## Calculated maximum atomic spin moment and gap between filled and empty levels of point defects in crystals that contain aluminium

The table lists the maximum atomic spin moment and gap between filled and empty levels of 6 point defects in crystals that contain aluminium, as calculated at the PBEsol level with the unnamed code.

```
crystal     crystal structure                                      defect  max. spin moment of an atom (μB)  gap between filled and empty levels (eV)
LaAlO3                   R-3c                  Er-doped, cell of 40 atoms                              2.81                                     0.701
Al2O3                    R-3c                  Ce-doped, cell of 40 atoms                              0.84                                     0.224
AlAs              zinc blende                  Fe-doped, cell of 54 atoms                              3.27                                     0.080
Sc2AlGaN4                 I-4                Al vacancy, cell of 31 atoms                              0.17                                     0.000
AlN                  wurtzite                  Ge-doped, cell of 48 atoms                              0.17                                     0.000
Mg2Al3GaO8                 Cm  Al vacancy (4-fold site), cell of 55 atoms                              0.40                                     0.000
```

Crystals with a larger maximum atomic spin moment tend to have a larger gap between filled and empty levels as well. Not every pair fits. For Fe-doped AlAs the maximum atomic spin moment is 3.27 μB and the gap between filled and empty levels is 0.080 eV. For Er-doped LaAlO3 they are 2.81 μB and 0.701 eV. The gap between filled and empty levels of Fe-doped AlAs is smaller, although its maximum atomic spin moment is larger.